Surface energy, electron affinity, minimum direct gap and ionisation energy of films with (100) faces

The surface energy, electron affinity, minimum direct gap and ionisation energy given below were computed for 10 films with (100) faces at the r2SCAN level, with the unnamed code used for all runs.

| crystal | crystal structure | film | surface energy (J/m²) | electron affinity (eV) | minimum direct gap (eV) | ionisation energy (eV) |
|---|---|---|---|---|---|---|
| Sr3SiO(100) | Pnma | 14.1 Å | 0.6 | 1.575 | 0.3 | 1.8 |
| Ba2Cu2O3(100) | C2/m | 6.5 Å | 0.6 | 1.417 | 2.0 | 3.4 |
| In2CuAsSe2(100) | I-4m2 | 8.4 Å | 0.5 | 4.427 | 0.3 | 4.8 |
| Ga5Sb3As2(100) | Imm2 | 6.3 Å | 0.6 | 4.603 | 0.6 | 5.0 |
| BeAg2SnS4(100) | I-4 | 8.4 Å | 0.8 | 3.829 | 1.7 | 5.4 |
| GaAg2BS4(100) | I-4 | 13.7 Å | 0.7 | 4.407 | 1.7 | 5.9 |
| ZrO2(100) | P4_2/nmc | 3.6 Å | 1.0 | 2.358 | 4.2 | 6.4 |
| InHO2(100) | Pmn2_1 | 11.7 Å | 1.4 | 4.370 | 2.2 | 6.5 |
| NbGaO4(100) | I-4m2 | 5.7 Å | 0.9 | 4.484 | 2.3 | 6.7 |
| SiO2(100) | P4_32_12 | 12.6 Å | 2.2 | 3.863 | 3.2 | 7.0 |

Surface energy and ionisation energy follow each other loosely: the crystals with a higher surface energy are mostly those with a higher ionisation energy. A counterexample is given by Sr3SiO(100) and In2CuAsSe2(100). Although Sr3SiO(100) has the higher surface energy (0.6 J/m² against 0.5 J/m²), a lower ionisation energy is obtained for it (1.8 eV against 4.8 eV). The 6 crystals that contain oxygen have a mean surface energy of 1.1 J/m². For the remaining crystals it is 0.7 J/m². In terms of surface energy, SiO2(100) comes out on top with 2.2 J/m², and In2CuAsSe2(100) at the bottom with 0.5 J/m².